# Calculated formation energy, mean nearest-neighbour distance and minimum direct gap for crystals of space group P-1

The table below lists the formation energy, mean nearest-neighbour distance and minimum direct gap of 11 crystals of space group P-1, all calculated with rVV10 in the unnamed code.

```
crystal      formation energy (eV/atom)  mean nearest-neighbour distance (Å)  minimum direct gap (eV)
TeH5C5N3                         0.0487                                 1.22                    1.124
H2C9S2Br2N2                      0.0417                                 1.40                    1.289
H2C9S2N2Cl2                     -0.0037                                 1.38                    1.232
Te2H16C11                       -0.0467                                 1.21                    0.621
H5SeC9ClO                       -0.1568                                 1.29                    1.082
H3C4S2NO                        -0.2232                                 1.31                    1.103
H13C16NO2                       -0.2521                                 1.18                    0.805
MoTe4Br                         -0.2581                                 2.81                    0.710
PdPtSe4O10                      -0.7134                                 1.79                    0.672
PdPtTe4O10                      -0.9051                                 1.96                    0.514
PdPtS4O10                       -0.9414                                 1.62                    0.520
```

Looking at minimum direct gap and formation energy side by side, most crystals with a larger minimum direct gap also show a higher formation energy. The trend does not hold for H13C16NO2 and Te2H16C11. H13C16NO2 has a larger minimum direct gap than Te2H16C11 (0.805 eV and 0.621 eV). Its formation energy of -0.2521 eV/atom is still lower than the -0.0467 eV/atom of Te2H16C11. The largest minimum direct gap in this set belongs to H2C9S2Br2N2 (1.289 eV). The smallest belongs to PdPtTe4O10 (0.514 eV). There is no consistent trend in the minimum direct gap through PdPtS4O10 0.520 eV, PdPtSe4O10 0.672 eV, PdPtTe4O10 0.514 eV, even though only one element changes, down a single group. The 7 crystals that contain carbon have a mean minimum direct gap of 1.037 eV. The others average 0.604 eV.